# Computed electron affinity, ionisation energy and minimum direct gap for sheets that contain sulfur

For 6 sheets that contain sulfur, the table lists the electron affinity, ionisation energy and minimum direct gap as computed with optB88-vdW. I ran all calculations in SIESTA 5.4.2. The geometries come from an earlier relaxation with r2SCAN+D3(BJ), not from the method used for the properties.

| crystal | form | electron affinity (eV) | ionisation energy (eV) | minimum direct gap (eV) |
|---|---|---|---|---|
| HfSeS | single layer | 5.2 | 6.138 | 0.967 |
| Mo2SeS3 | 2 layers | 4.2 | 5.202 | 1.574 |
| PtSn2S6 | single layer | 4.9 | 6.412 | 1.944 |
| WMoSe3S | 2 layers | 4.3 | 5.544 | 1.480 |
| WMoS4 | single layer | 4.4 | 6.085 | 1.759 |
| Nb2SeS3Br4 | single layer | 4.3 | 5.758 | 1.477 |

PtSn2S6 shows the largest minimum direct gap in the table, 1.944 eV, while HfSeS shows the smallest, 0.967 eV. I find no clear relation between the minimum direct gap and the ionisation energy in this set.